Lattice parameter c and volume per atom of crystals of the WC type

We calculate the lattice parameter c and volume per atom of 11 crystals of the WC type. We use LDA and run the calculations in Quantum ESPRESSO 7.5. The table below shows the results. The mean atomic mass is not a calculated result. It follows from the formula alone.

\begin{tabular}{lrrr}
\hline
crystal & mean atomic mass (u) & c (Å) & volume per atom (Å³) \\
\hline
AgPt & 151 & 4.686 & 15.26 \\
AuRu & 149 & 4.560 & 14.84 \\
TaN & 97 & 2.853 & 10.45 \\
HfN & 96 & 2.857 & 11.44 \\
NiPd & 83 & 4.128 & 12.42 \\
MnRu & 78 & 4.491 & 11.71 \\
RuSi & 65 & 3.572 & 12.86 \\
MoC & 54 & 2.795 & 10.03 \\
GaP & 50 & 3.098 & 16.66 \\
VS & 42 & 3.020 & 12.45 \\
CrN & 33 & 2.553 & 7.64 \\
\hline
\end{tabular}

Crystals with a larger volume per atom mostly have a larger lattice parameter c as well. An exception is GaP against MnRu. Its volume per atom is larger (16.66 Å³ against 11.71 Å³), yet its lattice parameter c is smaller (3.098 Å against 4.491 Å). The 3 crystals that contain nitrogen have a mean lattice parameter c of 2.754 Å. The others have a mean of 3.794 Å.

Expect LDA to give volumes slightly below measured ones, and densities slightly too high.